Density of states near the Fermi level, surface energy and work function of films with (001) faces

Using GPAW at the PBEsol level, the density of states near the Fermi level, surface energy and work function were computed for 6 films with (001) faces, and the table below reports them.

| crystal | crystal structure | film | DOS within 0.2 eV of the Fermi level (states/eV per atom) | surface energy (J/m²) | work function (eV) |
|---|---|---|---|---|---|
| Ni3Sn2Sb2(001) | C2/m | 15.4 Å | 0.51 | 0.87 | 4.5 |
| TiNiSi(001) | Pnma | 3.5 Å | 1.17 | 2.58 | 3.9 |
| CoNiSi4(001) | C2/m | 19.3 Å | 0.29 | 2.02 | 5.1 |
| Li2Pt3B(001) | P4_332 | 6.8 Å | 0.33 | 1.68 | 4.5 |
| TiAlW(001) | Fmm2 | 7.0 Å | 1.40 | 2.34 | 4.5 |
| CoNi4(001) | C2/m | 5.2 Å | 1.52 | 2.74 | 4.7 |

The two properties tend to move together: where the surface energy is higher, the density of states near the Fermi level is usually higher too. One exception is CoNiSi4(001) compared with Ni3Sn2Sb2(001). Although the surface energy of CoNiSi4(001) is higher, at 2.02 J/m² against 0.87 J/m², its density of states near the Fermi level of 0.29 states/eV per atom is lower than the 0.51 states/eV per atom of Ni3Sn2Sb2(001). Looking at the density of states near the Fermi level column, CoNi4(001) stands at the top with 1.52 states/eV per atom, whereas CoNiSi4(001), at 0.29 states/eV per atom, has the lowest density of states near the Fermi level of the table.